Computed net spin moment per atom and formation energy across crystals of space group Cm

Collected here are the net spin moment per atom and formation energy of 12 crystals of space group Cm, as obtained from PBE calculations in GPAW. The mean atomic mass in the table is not a result of the calculations but follows from the formula.

| crystal | net moment per atom (μB) | mean atomic mass (u) | formation energy (eV/atom) |
|---|---|---|---|
| HfNbVO6 | 0.22 | 46.5 | -2.7271 |
| HfVSi8C10 | 0.05 | 28.7 | -0.0855 |
| Mn2CuBiTe4 | 1.25 | 111.6 | -0.0432 |
| FeCoB | 1.02 | 41.9 | -0.2759 |
| FePtB | 0.78 | 87.2 | -0.0911 |
| Mn2PI | 0.00 | 66.9 | -0.1988 |
| MnZnS2 | 0.00 | 46.1 | -0.7018 |
| MnFeAs2O6 | 0.83 | 35.7 | -1.1901 |
| Zr3Ti3CrN7 | 0.17 | 40.5 | -1.4855 |
| CoCu | 0.81 | 61.2 | 0.1356 |
| Mn2CuAuSb2 | 0.00 | 102.3 | 0.0928 |
| MgCu5O6 | 0.14 | 36.5 | -0.7272 |

Here, mean atomic mass and net spin moment per atom vary without any clear connection between them. A mean net spin moment per atom of 0.88 μB is found for the 3 crystals that contain iron, compared with 0.29 μB for the others. Some of these crystals exist only on paper, and calculations like these do not show which of them can be made.